SevenNet-0 calculations performed in SevenNet provide the maximum shift of a host atom, defect formation energy and outward shift of the neighbours of the 16 point defects in crystals that contain silicon collected here.

| crystal | crystal structure | defect | max. shift of a host atom (Å) | defect formation energy (eV) | mean outward shift of neighbours (Å) |
|---|---|---|---|---|---|
| VCoSi | I-4m2 | V vacancy, −1% biaxial strain in the (001) plane, cell of 23 atoms | 0.548 | 1.448 | -0.55 |
| SiGe5Sn2 | P3m1 | Ge vacancy (site 5 of 5), −2.4% biaxial strain in the (0001) plane, cell of 31 atoms | 2.112 | 0.579 | -0.54 |
| Si | Ia-3 | Si vacancy, cell of 31 atoms | 1.138 | 1.154 | -0.36 |
| TiSi2O6 | C222 | O vacancy (next to 2 Si), cell of 35 atoms | 0.334 | 5.706 | -0.33 |
| Si2GeSn3 | P3m1 | Sn vacancy (next to 3 Ge and 1 Sn), cell of 23 atoms | 0.337 | 1.453 | -0.32 |
| SiGe3O8 | C2 | O vacancy (site 4 of 4), cell of 23 atoms | 0.373 | 3.459 | -0.28 |
| Mg2SiGeO6 | Cm | O vacancy (site 6 of 6), cell of 29 atoms | 0.215 | 6.059 | -0.20 |
| Hf2Si2PI | P4mm | Hf vacancy (next to 4 P and 4 Si), cell of 23 atoms | 0.227 | 4.710 | -0.12 |
| NiPdSiGe | P2_1/m | Ni vacancy, cell of 31 atoms | 0.193 | 1.045 | -0.09 |
| ZrTi3Si4 | Pm | Zr vacancy, cell of 31 atoms | 0.151 | 3.116 | -0.09 |
| Pt4Si3Ge | Pmc2_1 | Si-on-Ge antisite, cell of 32 atoms | 0.134 | -0.314 | -0.06 |
| Si2GeO6 | C2 | Ge vacancy, cell of 35 atoms | 0.213 | 12.512 | -0.06 |
| Ni3Si | Cu3Au type | Ni vacancy, cell of 31 atoms | 0.094 | 0.176 | -0.05 |
| Rh3Si2 | P-3m1 | Rh vacancy (11-fold site), −1% biaxial strain in the (0001) plane, cell of 29 atoms | 0.077 | 0.032 | -0.05 |
| CrSi2 | P6_222 | Cr vacancy, cell of 26 atoms | 0.078 | 0.767 | -0.02 |
| SnSiO4 | P-42_1m | O vacancy (3-fold site), cell of 23 atoms | 0.575 | 4.201 | 0.02 |

No crystal in the table exceeds the outward shift of the neighbours of the O vacancy in SnSiO4 (0.02 Å), and none falls below that of the V vacancy in VCoSi (-0.55 Å). A larger outward shift of the neighbours is, for most entries, accompanied by a smaller maximum shift of a host atom.

Compared with the Ni vacancy in NiPdSiGe, the O vacancy in SnSiO4 combines a larger outward shift of the neighbours (0.02 Å versus -0.09 Å) with a larger maximum shift of a host atom (0.575 Å versus 0.193 Å), contrary to the tendency stated above. Although the outward shift of the neighbours of the V vacancy in VCoSi, -0.55 Å, is almost equal to that of the Ge vacancy in SiGe5Sn2, -0.54 Å, their maximum shifts of a host atom differ clearly, at 0.548 Å and 2.112 Å.

The defects are neutral, and their energies refer to atoms exchanged with the pure elements.